Results for point defects in crystals that contain hafnium: substitution energy and density of states near the Fermi level

For 10 point defects in crystals that contain hafnium, the substitution energy and density of states near the Fermi level were calculated with PBEsol using Quantum ESPRESSO 7.5, and the table gives the results.

```
crystal     crystal structure                      defect  substitution energy (eV)  DOS within 0.4 eV of the Fermi level (states/eV per atom)
Hf4C3N                   R-3m   O-doped, cell of 32 atoms                    -3.783                                                        0.2
Zr2Hf2CN3                P3m1  Bi-doped, cell of 32 atoms                     6.977                                                        0.3
HfAl3                  I4/mmm  Zr-doped, cell of 32 atoms                    -0.390                                                        0.3
HfTaN2                  P-6m2  Se-doped, cell of 36 atoms                     5.811                                                        0.3
HfNbN2                  P-6m2   O-doped, cell of 36 atoms                    -0.974                                                        0.3
Hf8N5                   P-4m2   C-doped, cell of 26 atoms                     1.832                                                        0.4
Hf2S                 P6_3/mmc  Te-doped, cell of 24 atoms                     2.791                                                        0.5
Hf3Ru3As2P                P-6  Sb-doped, cell of 27 atoms                     1.152                                                        0.5
Hf3Ge2                 P4/mbm  Ti-doped, cell of 30 atoms                     0.156                                                        0.6
Hf                        hcp  Sc-doped, cell of 36 atoms                    -0.121                                                        0.9
```

The substitution energy and the density of states near the Fermi level vary here without an evident connection. The highest substitution energy in the table belongs to Bi-doped Zr2Hf2CN3, at 6.977 eV, and the lowest to O-doped Hf4C3N, at -3.783 eV.